PBE+D3(BJ) calculations in GPAW supplied the distance to the site's neighbours, maximum gap near the Fermi level and change in volume per atom of the 16 point defects in crystals that contain sulfur in the following table.

| crystal | crystal structure | defect | mean distance to neighbours (Å) | max. gap near the Fermi level (eV) | change in volume (%) |
|---|---|---|---|---|---|
| W3MoSe4S4 | P-6m2 | As-doped, cell of 36 atoms | 2.5353 | 0.60 | -0.5 |
| MoS2 | P6_3/mmc | W-doped, cell of 24 atoms | 2.4012 | 0.76 | 0.1 |
| GaIn3Se3S | P3m1 | Te-doped, cell of 32 atoms | 2.7966 | 0.50 | 2.4 |
| MoSeS | P6_3mc | Sb-doped, cell of 24 atoms | 2.7103 | 0.47 | 1.5 |
| SnS2 | CdI2 type | P-doped, cell of 27 atoms | 2.5934 | 0.77 | -2.6 |
| Sn2SeS3 | P3m1 | 8.33% I | 3.0211 | 0.50 | 4.6 |
| WMoSe2S2 | P-6m2 | Br-doped, cell of 24 atoms | 2.6468 | 0.51 | 1.1 |
| SiSeS | P3m1 | Sb-doped, cell of 27 atoms | 2.6042 | 0.28 | 3.5 |
| WS2 | R3m | 25% V | 2.3573 | 0.68 | -2.4 |
| Hf5Se2S8 | P-3m1 | I-doped, cell of 45 atoms | 2.9478 | 0.24 | 0.9 |
| Hf3Se2S4 | Cm | Bi-doped, cell of 27 atoms | 3.0293 | 0.37 | 1.5 |
| Mo2Se3S | P3m1 | Re-doped, cell of 24 atoms | 2.5148 | 0.52 | -1.4 |
| Mo4Se7S | P3m1 | Cl-doped, cell of 36 atoms | 2.4779 | 0.59 | -0.7 |
| SnSeS | P3m1 | Bi-doped, cell of 24 atoms | 2.7397 | 0.28 | 0.7 |
| WMo3S8 | P-6m2 | Sb-doped, cell of 48 atoms | 2.5132 | 0.25 | 1.6 |
| W2SeS3 | P-6m2 | 8.33% Ta | 2.4459 | 0.65 | 0.0 |

The largest change in volume per atom belongs to Sn2SeS3 with 8.33% I (4.6 %) and the smallest to P-doped SnS2 (-2.6 %). The change in volume per atom and the maximum gap near the Fermi level broadly run against each other: crystals whose change in volume per atom is larger mostly have a smaller maximum gap near the Fermi level. A departure from this is found for Sn2SeS3 with 8.33% I and I-doped Hf5Se2S8. Although the change in volume per atom of Sn2SeS3 with 8.33% I is larger (4.6 % versus 0.9 %), its maximum gap near the Fermi level is larger (0.50 eV versus 0.24 eV).